I ran SCAN calculations in VASP 6.6.1 on 8 crystals that contain oxygen to get their effective electron mass and band gap. The table gives the results. Before these calculations I relaxed the structures with r2SCAN. I did not calculate the mean atomic mass. It comes from the chemical formula alone.

| crystal | mean atomic mass (u) | electron mass (mₑ) | band gap (eV) |
|---|---|---|---|
| Ca2SnO4 (Pbam) | 37.6 | 0.380 | 3.38 |
| MgZrAl2O6 (R32) | 26.5 | 0.740 | 4.36 |
| Sc2AlGaO6 (P-6m2) | 28.3 | 0.576 | 3.79 |
| Ba2HfTiO6 (P4/mmm) | 59.7 | 0.702 | 2.72 |
| ZrHf2TiO8 (P2) | 52.0 | 0.982 | 3.39 |
| YNbO4 (P2/c) | 41.0 | 2.003 | 3.82 |
| GeSnO4 (R-3m) | 42.6 | 0.325 | 2.71 |
| Ga2O3 (C2/m) | 37.5 | 0.249 | 2.81 |

Where the band gap is larger, the effective electron mass tends to be larger too, with some exceptions. Ca2SnO4 does not fit this: its band gap is larger than that of Ba2HfTiO6 (3.38 eV against 2.72 eV), yet its effective electron mass is smaller (0.380 mₑ against 0.702 mₑ). The largest band gap here belongs to MgZrAl2O6, at 4.36 eV. At the other end is GeSnO4, with 2.71 eV.